Crystals of space group Pmn2_1: formation energy, density, lattice parameter b and lattice parameter a

The following table reports calculated formation energy, density, lattice parameter b and lattice parameter a for 7 crystals of space group Pmn2_1. The calculations were made with AM05, and VASP was used throughout.

| crystal | formation energy (eV/atom) | density (g/cm³) | b (Å) | a (Å) |
|---|---|---|---|---|
| TaNiSi2 | -0.4513 | 9.484 | 5.27 | 4.01 |
| TiIrGe2 | -0.4597 | 10.118 | 5.57 | 3.74 |
| TiNiSi2 | -0.6758 | 5.355 | 5.40 | 3.79 |
| ZrNiSi2 | -0.7693 | 6.121 | 5.62 | 3.85 |
| HfNiSi2 | -0.6980 | 8.885 | 5.59 | 3.84 |
| GaInSe2 | -0.4549 | 5.779 | 4.71 | 3.96 |
| TiPdGe2 | -0.4606 | 7.984 | 5.87 | 4.05 |

A tendency is apparent: the lattice parameter b is mostly smaller in those crystals where the formation energy is higher. Compare TiPdGe2 and HfNiSi2: the formation energy is higher for TiPdGe2 (-0.4606 eV/atom against -0.6980 eV/atom), whereas the lattice parameter b of TiPdGe2 is larger (5.87 Å against 5.59 Å). This does not follow the tendency.